**Crystals that contain silver: calculated density, transverse speed of sound and elastic constant C44**

Calculated values of the density, transverse speed of sound and elastic constant C44 are reported for 8 crystals that contain silver. MACE was used throughout, with MACE-MPA-0 as the method.

| crystal | density (g/cm³) | transverse speed of sound (km/s) | C44 (GPa) |
|---|---|---|---|
| AgAu (P4/mmm) | 14.085 | 1.37 | 37.46 |
| LuAg (CsCl type) | 10.338 | 1.92 | 44.23 |
| LiAgIr2O6 (R3) | 9.009 | 2.45 | 72.96 |
| ScZrAg6 (P-6m2) | 8.640 | 1.91 | 35.19 |
| AlGaAg2O4 (P-6m2) | 6.502 | 3.08 | 29.13 |
| AgGaS2 (I-42d) | 4.516 | 2.04 | 27.76 |
| CdCuAgSiS4 (I-4) | 4.314 | 2.14 | 25.32 |
| AlGaAg2S4 (I-42m) | 4.184 | 2.20 | 24.72 |

The lowest density is obtained for AlGaAg2S4, with 4.184 g/cm³, and the highest for AgAu, with 14.085 g/cm³. In most cases, the density is higher where the elastic constant C44 is higher. Contrary to this tendency, LiAgIr2O6 has a higher elastic constant C44 than AgAu (72.96 GPa against 37.46 GPa), while its density is lower (9.009 g/cm³ against 14.085 g/cm³). For the 3 crystals that contain sulfur, the density averages 4.338 g/cm³, against 9.715 g/cm³ for all other entries.